Shear modulus, minimum direct gap and Debye temperature in crystals that contain tellurium

The table holds the shear modulus, minimum direct gap and Debye temperature of 8 crystals that contain tellurium. All values are my own calculations with PBEsol, run in the unnamed code.

| crystal | structure | shear modulus (GPa) | minimum direct gap (eV) | elastic Debye temperature (K) |
|---|---|---|---|---|
| Zn3TeSeS | P3m1 | 27.85 | 0.3 | 270 |
| Mg2Cd2TeS3 | R3m | 16.29 | 0.3 | 229 |
| CdCu2SiTe3Se | Cm | 23.52 | 0.3 | 226 |
| AlGaCu2Te4 | I-4 | 26.19 | 0.7 | 239 |
| Zn2AlAgTe4 | I-42m | 20.77 | 1.1 | 210 |
| MgCdTe2 | I-42d | 12.67 | 1.5 | 168 |
| Mg2TeSe | R3m | 13.14 | 1.7 | 207 |
| ZnTe2O5 | Pbcn | 31.28 | 2.3 | 318 |

The Debye temperature and the minimum direct gap appear unrelated here.